The table lists the mean nearest-neighbour distance and band gap of 6 films with (110) faces that contain selenium, calculated with LDA in CP2K 2026.2.

| crystal | crystal structure | film | mean nearest-neighbour distance (Å) | band gap (eV) |
|---|---|---|---|---|
| GaAgSe2(110) | I-42d | 8.4 Å | 2.41 | 1.37 |
| SnSe(110) | – | 11 Å, Se at the surface | 2.84 | 0.00 |
| Sn5Se3S2(110) | – | 11 Å, S at the surface | 2.79 | 0.00 |
| InAgSe2(110) | I-42d | 6.4 Å | 2.54 | 1.15 |
| Ga2Cu2Te3Se(110) | – | 8 Å, Se at the surface | 2.45 | 0.97 |
| Sn5Te2Se3(110) | – | 11 Å, Te at the surface | 2.91 | 0.00 |

As a tendency, a larger mean nearest-neighbour distance goes with a smaller band gap. A few crystals may depart from it. Not every pair follows the tendency. InAgSe2(110) has the larger mean nearest-neighbour distance (2.54 Å, compared with 2.45 Å for Ga2Cu2Te3Se(110)), yet its band gap is larger (1.15 eV, compared with 0.97 eV). The largest mean nearest-neighbour distance belongs to Sn5Te2Se3(110), at 2.91 Å. The smallest mean nearest-neighbour distance belongs to GaAgSe2(110), at 2.41 Å.